The table below lists the Fermi velocity and mean nearest-neighbour distance of 12 crystals of two elements, all calculated with WC in SIESTA.

| crystal | structure | mean Fermi velocity (×10⁵ m/s) | mean nearest-neighbour distance (Å) |
|---|---|---|---|
| Al3Sn | C2/m | 11.19 | 2.8669 |
| Li3Pb | Fm-3m | 8.25 | 2.8913 |
| CaSi2 | CdI2 type | 6.59 | 2.5992 |
| HgTe | NiAs type | 6.33 | 2.9971 |
| TiP | rock salt | 5.25 | 2.4707 |
| TiAl3 | Cu3Au type | 5.20 | 2.8002 |
| FeNi | P4/mmm | 4.72 | 2.4792 |
| TiSi | I-4m2 | 3.93 | 2.4991 |
| FeN | zinc blende | 3.67 | 1.8165 |
| VNi2 | Immm | 3.50 | 2.4879 |
| MnCo | WC type | 3.17 | 2.4104 |
| CdO | rock salt | 2.31 | 2.3532 |

The Fermi velocity and the mean nearest-neighbour distance tend to rise together: a higher Fermi velocity mostly goes with a larger mean nearest-neighbour distance. Compare TiP with TiSi. The Fermi velocity is 5.25 ×10⁵ m/s for TiP and 3.93 ×10⁵ m/s for TiSi, so TiP has the higher Fermi velocity, but its mean nearest-neighbour distance is smaller: 2.4707 Å against 2.4991 Å. For the mean nearest-neighbour distance, the extremes are HgTe (2.9971 Å) and FeN (1.8165 Å), the former being the largest and the latter the smallest.